### Table of density of states near the Fermi level and distance to the site's neighbours for point defects in crystals that contain molybdenum

The table lists the density of states near the Fermi level and distance to the site's neighbours of 10 point defects in crystals that contain molybdenum, calculated with HSE06 in the unnamed code.

```
crystal    crystal structure                      defect  DOS within 0.4 eV of the Fermi level (states/eV per atom)  mean distance to neighbours (Å)
Ga2Mo2C             P6_3/mmc                       25% V                                                      0.358                           2.0093
MoN                   P6_3mc  As-doped, cell of 48 atoms                                                      0.290                           2.2218
Mo2C                   P-31m  Si-doped, cell of 27 atoms                                                      0.444                           2.4246
MoP                  WC type  Cu-doped, cell of 36 atoms                                                      0.282                           2.4655
VMo4Si2Ge             I4/mcm  Al-doped, cell of 32 atoms                                                      0.416                           2.6104
PtMo3                  Pm-3n  Cu-doped, cell of 32 atoms                                                      0.748                           2.7228
Mo                       bcc  Ti-doped, cell of 32 atoms                                                      0.435                           2.7338
Ir3Mo               P6_3/mmc                    16.7% Nb                                                      0.446                           2.7361
Al5Mo                   R-3c   W-doped, cell of 48 atoms                                                      0.208                           2.7744
Mo3Ge                  Pm-3n  Nb-doped, cell of 32 atoms                                                      0.397                           2.8661
```

The highest density of states near the Fermi level here belongs to Cu-doped PtMo3 (0.748 states/eV per atom), and the lowest to W-doped Al5Mo (0.208 states/eV per atom). The density of states near the Fermi level shows no obvious dependence on the distance to the site's neighbours across the table. Cu-doped PtMo3 and Ir3Mo with 16.7% Nb are well matched in distance to the site's neighbours (2.7228 Å, 2.7361 Å) yet far apart in density of states near the Fermi level (0.748 states/eV per atom, 0.446 states/eV per atom).